### Calculated band gaps of crystals that contain sulfur

Using FLEUR MaX-R8.1 at the LDA (VWN)+SOC level, the band gaps were computed for 7 crystals that contain sulfur, and the table below reports them. A prior relaxation with PBE+D3(BJ) provided the crystal structures on which these calculations are based. The mean atomic mass listed here is derived from the formula, not computed by the workflow.

<table>
<tr><th>crystal</th><th>band gap (eV)</th><th>mean atomic mass (u)</th></tr>
<tr><td>TaS2 (R-3m)</td><td>0.00</td><td>81.69</td></tr>
<tr><td>HfSnS4 (P-3m1)</td><td>0.70</td><td>70.91</td></tr>
<tr><td>SnS2 (CdI2 type)</td><td>1.03</td><td>60.94</td></tr>
<tr><td>MoS2 (P6_3/mmc)</td><td>0.69</td><td>53.36</td></tr>
<tr><td>ZrSnS4 (P-3m1)</td><td>0.60</td><td>56.36</td></tr>
<tr><td>HfS2 (CdI2 type)</td><td>0.64</td><td>80.87</td></tr>
<tr><td>WS2 (P6_3/mmc)</td><td>0.76</td><td>82.65</td></tr>
</table>

Within this set of crystals, the band gap does not depend on the mean atomic mass in any evident manner. Looking at the band gap column, SnS2 stands at the top with 1.03 eV, whereas TaS2, at 0.00 eV, has the smallest band gap of the table.

As is common for LDA (VWN)+SOC, the calculated band gaps are typically smaller than measured band gaps.